Crystals that contain chlorine: band gap and formation energy

The numbers in this table are calculated, not measured: band gap and formation energy for 13 crystals that contain chlorine, from PBEsol runs in SIESTA.

| crystal | structure | band gap (eV) | formation energy (eV/atom) |
|---|---|---|---|
| BaCl2 | P-62m | 4.624 | -2.854 |
| Rb2CuBr2Cl2 | Cmce | 0.000 | -1.437 |
| K4NaCl5 | I4/m | 5.166 | -2.121 |
| Cs2ScAgCl6 | P4/mmm | 0.000 | -1.973 |
| Cs3RbI3Cl | R-3m | 3.692 | -1.968 |
| K2PdCl4 | P4/mmm | 1.405 | -1.565 |
| Cs2CdPbCl6 | P4/mmm | 1.049 | -1.763 |
| Ba4Cl5F3 | P-43m | 5.620 | -3.140 |
| InH2Cl | P6/mmm | 0.000 | -0.070 |
| AlGaAu6Cl12 | R-3m | 0.000 | -0.221 |
| Ba2Hf2P3Cl3 | P-6m2 | 0.000 | -1.591 |
| Ba2ClF3 | Pn-3m | 6.013 | -3.589 |
| CaCl2 | rutile | 5.258 | -2.591 |

On the whole, crystals with a larger band gap have a lower formation energy, though not every pair follows this. Not every pair follows it. For K2PdCl4 the band gap is 1.405 eV and for Cs2ScAgCl6 it is 0.000 eV, but the formation energy of K2PdCl4 (-1.565 eV/atom) is higher than that of Cs2ScAgCl6 (-1.973 eV/atom). Expect the PBEsol band gaps to be smaller than measured ones, as they usually are.